### Computed c-axis Drude plasma energy and product of resistivity and mean free path for a set of crystals of two elements

Calculated values of c-axis Drude plasma energy and product of resistivity and mean free path are given for 14 crystals of two elements. All calculations were carried out in the unnamed code at the r2SCAN level. These calculations were performed on structures that had already been relaxed at the PBEsol level.

```json
[
  {"crystal": "In5Sn (R32)", "c-axis Drude plasma energy (eV)": 8.8, "resistivity × mean free path (×10⁻¹⁶ Ω m²)": 7.92},
  {"crystal": "LuC2 (I4/mmm)", "c-axis Drude plasma energy (eV)": 8.5, "resistivity × mean free path (×10⁻¹⁶ Ω m²)": 9.79},
  {"crystal": "YC2 (I4/mmm)", "c-axis Drude plasma energy (eV)": 8.1, "resistivity × mean free path (×10⁻¹⁶ Ω m²)": 10.42},
  {"crystal": "IrRu (P-3m1)", "c-axis Drude plasma energy (eV)": 7.3, "resistivity × mean free path (×10⁻¹⁶ Ω m²)": 5.13},
  {"crystal": "HfF2 (I4/mmm)", "c-axis Drude plasma energy (eV)": 6.4, "resistivity × mean free path (×10⁻¹⁶ Ω m²)": 11.10},
  {"crystal": "CuIr (P-3m1)", "c-axis Drude plasma energy (eV)": 6.3, "resistivity × mean free path (×10⁻¹⁶ Ω m²)": 6.72},
  {"crystal": "NiCu3 (P-6m2)", "c-axis Drude plasma energy (eV)": 5.9, "resistivity × mean free path (×10⁻¹⁶ Ω m²)": 7.21},
  {"crystal": "Li3Ga2 (R-3m)", "c-axis Drude plasma energy (eV)": 5.3, "resistivity × mean free path (×10⁻¹⁶ Ω m²)": 15.34},
  {"crystal": "Li3In2 (R-3m)", "c-axis Drude plasma energy (eV)": 4.8, "resistivity × mean free path (×10⁻¹⁶ Ω m²)": 16.75},
  {"crystal": "VGa2 (P6/mmm)", "c-axis Drude plasma energy (eV)": 4.4, "resistivity × mean free path (×10⁻¹⁶ Ω m²)": 13.25},
  {"crystal": "YGa2 (P6/mmm)", "c-axis Drude plasma energy (eV)": 4.3, "resistivity × mean free path (×10⁻¹⁶ Ω m²)": 15.30},
  {"crystal": "HfH2 (I4/mmm)", "c-axis Drude plasma energy (eV)": 4.2, "resistivity × mean free path (×10⁻¹⁶ Ω m²)": 19.09},
  {"crystal": "RbSe2 (I4/mmm)", "c-axis Drude plasma energy (eV)": 4.1, "resistivity × mean free path (×10⁻¹⁶ Ω m²)": 19.98},
  {"crystal": "RbS2 (I4/mmm)", "c-axis Drude plasma energy (eV)": 4.0, "resistivity × mean free path (×10⁻¹⁶ Ω m²)": 18.36}
]
```

The product of resistivity and mean free path ranges from 5.13 ×10⁻¹⁶ Ω m² for IrRu to 19.98 ×10⁻¹⁶ Ω m² for RbSe2. In general, a higher c-axis Drude plasma energy goes with a smaller product of resistivity and mean free path in this table, although the relation does not hold for every pair. One deviation is found for In5Sn and IrRu. The c-axis Drude plasma energy is 8.8 eV for In5Sn and 7.3 eV for IrRu, while the product of resistivity and mean free path is 7.92 ×10⁻¹⁶ Ω m² and 5.13 ×10⁻¹⁶ Ω m², so the product of resistivity and mean free path of In5Sn is larger despite its higher c-axis Drude plasma energy.